### Minimum direct gap, formation energy and effective electron mass of crystals that contain gallium

The minimum direct gap, formation energy and effective electron mass reported here for 8 crystals that contain gallium are calculated values. I obtained them with r2SCAN, as implemented in VASP, and list them in the table. The mean atomic mass column requires no calculation, as it is determined by the formula of each crystal.

| crystal | mean atomic mass (u) | minimum direct gap (eV) | formation energy (eV/atom) | electron mass (mₑ) |
|---|---|---|---|---|
| Sc2AlGa2N5 (C2/m) | 32.64 | 2.0 | -1.2002 | 0.51 |
| ScAl2Ga2InN6 (Cm) | 36.44 | 2.6 | -1.0475 | 0.25 |
| Ga3In2N5 (R3m) | 50.88 | 0.5 | -0.3703 | 0.09 |
| Zn2GaAgS4 (Pmn2_1) | 54.57 | 2.2 | -0.8033 | 0.19 |
| AlGa2In2P5 (R3m) | 55.09 | 1.2 | -0.4670 | 0.13 |
| LaGa2BiO6 (I-42m) | 58.33 | 3.1 | -2.3114 | 0.37 |
| YGaAs2 (P-4m2) | 77.12 | 0.8 | -0.7004 | 0.16 |
| Ga3Sb2As5 (Imm2) | 82.73 | 1.3 | -0.2117 | 0.19 |

The effective electron mass and the minimum direct gap broadly go together in this table. A larger effective electron mass usually comes with a larger minimum direct gap. The trend breaks down for Sc2AlGa2N5 relative to ScAl2Ga2InN6. Its effective electron mass is larger, at 0.51 mₑ against 0.25 mₑ, but its minimum direct gap is smaller, at 2.0 eV against 2.6 eV. I find the largest minimum direct gap for LaGa2BiO6 (3.1 eV) and the smallest minimum direct gap for Ga3In2N5 (0.5 eV).